Crystals that contain gadolinium: calculated net spin moment per atom and density of states near the Fermi level

The table lists the net spin moment per atom and density of states near the Fermi level of 14 crystals that contain gadolinium, as calculated at the PBE level with FLEUR. The geometries used were obtained from a preceding relaxation with PBEsol.

| crystal | net moment per atom (μB) | DOS within 0.2 eV of the Fermi level (states/eV per atom) |
|---|---|---|
| GdN (rock salt) | 3.499 | 0.053 |
| GdNi2Si3 (P6/mmm) | 1.131 | 0.463 |
| LaGdNi4 (F-43m) | 1.176 | 0.495 |
| Gd2AuSn4 (P-4m2) | 2.004 | 0.513 |
| GdScIr4 (F-43m) | 1.168 | 0.633 |
| GdPt3 (Cu3Au type) | 1.760 | 0.667 |
| Gd2SiGe (Amm2) | 3.631 | 0.681 |
| GdGa (R-3m) | 3.581 | 0.786 |
| GdGa (Cmcm) | 3.754 | 0.818 |
| Gd2TeSe (R-3m) | 0.000 | 0.909 |
| GdScFe4 (F-43m) | 2.098 | 0.984 |
| Gd2YO2 (I4/mmm) | 2.881 | 1.024 |
| GdC (rock salt) | 3.421 | 1.088 |
| LaGdAu4 (F-43m) | 1.194 | 1.135 |

Within this table, the density of states near the Fermi level shows no recognisable trend with the net spin moment per atom.